The table below lists 8 films that contain oxygen with their electron affinity, band gap and ionisation energy, all calculated with WC in SIESTA 5.4.2. All calculations start from structures relaxed with r2SCAN.

\begin{tabular}{lrrrrr}
\hline
crystal & crystal structure & film & electron affinity (eV) & band gap (eV) & ionisation energy (eV) \\
\hline
SiO2(001) & C2/c & 10.3 Å & 4.81 & 1.907 & 6.72 \\
LiTaO3(11-20) & R3c & 7.8 Å & 3.83 & 3.068 & 6.89 \\
GaInO3(11-20) & R3c & 7.9 Å & 5.48 & 1.365 & 6.84 \\
ZrGeO4(001) & I4\_1/a & 10.5 Å & 3.58 & 3.734 & 7.32 \\
AlInO3(11-20) & R3c & 5.2 Å & 4.76 & 1.643 & 6.40 \\
YAlO3(11-20) & R-3c & 10.6 Å & 2.32 & 4.146 & 6.47 \\
MgTi2O5(001) & Cmcm & 15.0 Å & 3.72 & 2.197 & 5.92 \\
Ba2YNbO6(110) & Fm-3m & 11.9 Å & 2.18 & 2.844 & 5.02 \\
\hline
\end{tabular}

Looking at the band gap, YAlO3(11-20) comes out on top with 4.146 eV, and GaInO3(11-20) comes last with 1.365 eV. On the whole, the electron affinity goes down as the band gap goes up: where the band gap is larger, the electron affinity is mostly smaller. For ZrGeO4(001) against Ba2YNbO6(110) it works the other way: the larger band gap belongs to ZrGeO4(001) (3.734 eV against 2.844 eV), but the electron affinity of ZrGeO4(001) is larger (3.58 eV against 2.18 eV).